### Computed values: bulk modulus, formation energy and density of crystals that contain phosphorus

Calculations with PBEsol in the unnamed code gave the bulk modulus, formation energy and density of 10 crystals that contain phosphorus. These values are collected in the table. Mean atomic mass depends only on the formula. It is not a result of the calculations.

| crystal | mean atomic mass (u) | bulk modulus (GPa) | formation energy (eV/atom) | density (g/cm³) |
|---|---|---|---|---|
| In2TlP3 (P3m1) | 87.8 | 62.44 | −0.07 | 5.62 |
| ZrZn4As2P2 (P4/mmm) | 62.7 | 84.95 | −0.27 | 5.42 |
| In2SbP (P-4m2) | 95.6 | 52.52 | −0.09 | 5.33 |
| Al3In5Sb6P2 (Pm) | 90.5 | 49.41 | −0.11 | 5.03 |
| Zn2Ge2SbP3 (C2) | 61.3 | 73.07 | −0.12 | 4.73 |
| Ga6P5N (Cm) | 48.9 | 84.73 | −0.22 | 4.40 |
| Al6Sb3AsP2 (P31m) | 55.3 | 64.07 | −0.26 | 3.68 |
| Al2AsP (Pmn2_1) | 40.0 | 79.33 | −0.50 | 3.07 |
| NbPS4 (I-4) | 42.0 | 12.80 | −0.36 | 2.84 |
| Mg2VGaP4 (I-4) | 36.6 | 67.96 | −0.28 | 2.79 |

Where the density is higher, the mean atomic mass is mostly higher too. In2TlP3 and In2SbP break the tendency. With 5.62 g/cm³, the density of In2TlP3 is higher than the 5.33 g/cm³ of In2SbP. Its mean atomic mass, 87.8 u, is lower than the 95.6 u of In2SbP. The heavier atoms belong to In2SbP. So does the lower density. More room per atom explains this: 29.76 Å³ for In2SbP, 25.96 Å³ for In2TlP3. Density equals mean atomic mass over volume per atom.